**Table of isotopically pure lattice thermal conductivity at 300 K and elastic constant C12 for crystals of space group R3m that contain phosphorus**

For each of the 10 crystals of space group R3m that contain phosphorus below, the isotopically pure lattice thermal conductivity at 300 K and elastic constant C12 were calculated with PBEsol, using VASP.

```
crystal      lattice thermal conductivity at 300 K, single isotopes (W/(m K))  C12 (GPa)
Al4AsP3                                                                  44.2       53.9
AlGa4P5                                                                  55.4       51.3
AlInP2                                                                   35.6       50.5
Al2GaIn2P5                                                               28.2       49.6
Al3B2As3P2                                                               19.6       48.7
Al3In2As2P3                                                              17.9       48.1
AlGa2In2P5                                                               28.7       47.4
Al3Ga2As3P2                                                              31.8       47.4
AlTlAsP                                                                  16.1       42.5
Ga5Sb3P2                                                                 15.2       35.2
```

Crystals with a higher isotopically pure lattice thermal conductivity at 300 K generally have a higher elastic constant C12 as well, though not without exception. The tendency does not hold for Al3Ga2As3P2 and Al3B2As3P2. Although Al3Ga2As3P2 has a higher isotopically pure lattice thermal conductivity at 300 K (31.8 W/(m K), against 19.6 W/(m K) for Al3B2As3P2), its elastic constant C12 of 47.4 GPa is lower than the 48.7 GPa of Al3B2As3P2. Not all of these crystals need be possible to make. Calculations like these do not decide that, and some exist only on paper.